A table of mean nearest-neighbour distance and band gap for crystals of space group R3m

For this exercise we took 10 crystals of space group R3m and calculated their mean nearest-neighbour distance and band gap with GFN1-xTB, using tblite 0.8.0. The results are in the table.

```
crystal     mean nearest-neighbour distance (Å)  band gap (eV)
AlB4As5                                   2.080          0.000
TaSi4Ge3C2                                2.159          0.000
WSe2                                      2.520          1.319
Si6Ge2SnC5                                2.038          0.000
SiC3                                      1.654          2.096
Si9Ge5                                    2.442          0.331
TaSi7C8                                   1.940          0.000
SiGe3                                     2.482          0.209
SiGe3PbC5                                 1.985          2.087
Ge2C3                                     1.777          0.000
```

In this set of crystals, the band gap told us little about the mean nearest-neighbour distance. We saw no clear pattern between them.